### Computed minimum direct gaps across crystals of three elements

Calculations with HSEsol in VASP give the minimum direct gaps shown here. The set holds 11 crystals of three elements. Each crystal structure was first relaxed with HSE06, then used in these calculations. The calculations do not give the mean atomic mass. It follows directly from the formula.

```
crystal          structure  minimum direct gap (eV)  mean atomic mass (u)
ZnSiN2              Pna2_1                    5.120                 30.37
V2Zn2O7               C2/m                    4.114                 31.33
Ba2HfSe4            I4/mmm                    1.284                109.86
GeSn4Te5                I4                    0.720                118.55
AgGaS2               I-42d                    2.133                 60.43
GaBiO3                  Cm                    4.114                 65.34
Cd6SeS5              P-62m                    1.342                 76.14
Cu2SiS3             Cmc2_1                    2.717                 41.89
KTlO                  C2/m                    2.508                 86.49
AgInTe2              I-42d                    0.870                119.47
GeSnO3    cubic perovskite                    3.469                 47.87
```

At the top of the range is ZnSiN2, with the largest minimum direct gap: 5.120 eV. At the bottom is GeSn4Te5, with 0.720 eV. There is a tendency here. Crystals with a larger minimum direct gap mostly show a lower mean atomic mass. Take GaBiO3 and Cu2SiS3. GaBiO3 has the larger minimum direct gap, 4.114 eV against 2.717 eV. But its mean atomic mass is higher, 65.34 u against 41.89 u. Group the crystals by whether they contain oxygen. There are 4 that do, with a mean minimum direct gap of 3.551 eV. The others have a mean of 2.027 eV.